Calculated volume per atom, transverse speed of sound and Young's modulus are tabulated for 8 crystals of space group Cm that contain nitrogen. Calculations were done with MACE-MPA-0 in MACE 0.3.16.

| crystal | volume per atom (Å³) | transverse speed of sound (km/s) | Young's modulus (GPa) |
|---|---|---|---|
| Ga3BAs3N | 18.5 | 2.2 | 63.30 |
| Zr3NbW2N6 | 11.6 | 3.2 | 265.37 |
| ZrHfTa2Nb2N6 | 11.1 | 3.8 | 417.32 |
| Ta3VN5 | 10.9 | 3.0 | 258.52 |
| TaVCN | 10.2 | 3.2 | 290.34 |
| Ti2TaN3 | 10.2 | 4.1 | 373.11 |
| CrFeCo2N4 | 9.5 | 2.5 | 98.92 |
| CrMoCN | 9.4 | 3.4 | 239.67 |

Where the Young's modulus is higher, the transverse speed of sound is usually higher as well. Compare Zr3NbW2N6 (Young's modulus 265.37 GPa, transverse speed of sound 3.2 km/s) with CrMoCN (Young's modulus 239.67 GPa, transverse speed of sound 3.4 km/s). Zr3NbW2N6 has the higher Young's modulus, yet the lower transverse speed of sound.